### Results on work function and mean nearest-neighbour distance for films that contain rhodium

The table below lists the work function and mean nearest-neighbour distance of 20 films that contain rhodium, as calculated with PBE in the unnamed plane-wave code.

| crystal | crystal structure | film | work function (eV) | mean nearest-neighbour distance (Å) |
|---|---|---|---|---|
| Na2LiRh3O6(010) | C2/m | 9.4 Å | 3.6 | 2.077 |
| Li2Ga4PtRh(10-10) | R-3m | 5.0 Å | 3.9 | 2.567 |
| Co4Ni2Rh(11-20) | R3m | 5.1 Å | 4.4 | 2.398 |
| Co4NiRh2(100) | Imm2 | 3.9 Å | 4.5 | 2.394 |
| Co3Ag2Rh(11-20) | – | 8 Å, Rh at the surface | 4.5 | 2.503 |
| NiPdRh(0001) | – | 14 Å, Ni at the surface | 4.6 | 2.611 |
| CuPdRh(0001) | – | 14 Å, Cu at the surface | 4.6 | 2.649 |
| CoRh(10-10) | R-3m | 3.8 Å | 4.7 | 2.470 |
| Co2Rh3Ir(100) | – | 13 Å, Co at the surface | 4.7 | 2.597 |
| AlRh(110) | CsCl type | 4.2 Å | 4.8 | 2.558 |
| Cu2Rh3Ir(100) | – | 13 Å, Cu at the surface | 4.8 | 2.647 |
| Al2CoRh(110) | P4/mmm | 10.4 Å | 4.9 | 2.477 |
| Co2Pt3Rh(101) | P4/mmm | 10.6 Å | 4.9 | 2.577 |
| Pd2Rh(0001) | CdI2 type | 13.5 Å | 5.1 | 2.730 |
| Rh5Ir(100) | – | 13 Å, Rh at the surface | 5.1 | 2.679 |
| Rh2O3(0001) | R-3c | 4.7 Å | 5.1 | 1.951 |
| Pd5Rh(10-10) | – | 14 Å, Rh at the surface | 5.1 | 2.702 |
| PtRh(101) | P4/mmm | 15.8 Å | 5.4 | 2.736 |
| Pt2Rh3Ir(100) | – | 13 Å, Pt at the surface | 5.5 | 2.680 |
| PdPtRh(0001) | – | 14 Å, Pt at the surface | 5.6 | 2.737 |

The values of mean nearest-neighbour distance are bounded by those of PdPtRh(0001) and Rh2O3(0001), at 2.737 Å and 1.951 Å respectively. Crystals with a larger mean nearest-neighbour distance tend to have a larger work function as well, although the relation is not strict.

NiPdRh(0001) and Rh2O3(0001) form an exception: the larger mean nearest-neighbour distance belongs to NiPdRh(0001) (2.611 Å, compared with 1.951 Å), whereas its work function (4.6 eV) is smaller than that of Rh2O3(0001) (5.1 eV). A similar departure is observed when CuPdRh(0001) is compared with Al2CoRh(110). The mean nearest-neighbour distance is larger for CuPdRh(0001) (2.649 Å) than for Al2CoRh(110) (2.477 Å), whereas the work function of CuPdRh(0001) (4.6 eV) is smaller than that of Al2CoRh(110) (4.9 eV). For Li2Ga4PtRh(10-10) and AlRh(110), the mean nearest-neighbour distances agree closely, at 2.567 Å and 2.558 Å, whereas the work functions, 3.9 eV and 4.8 eV, are clearly distinct.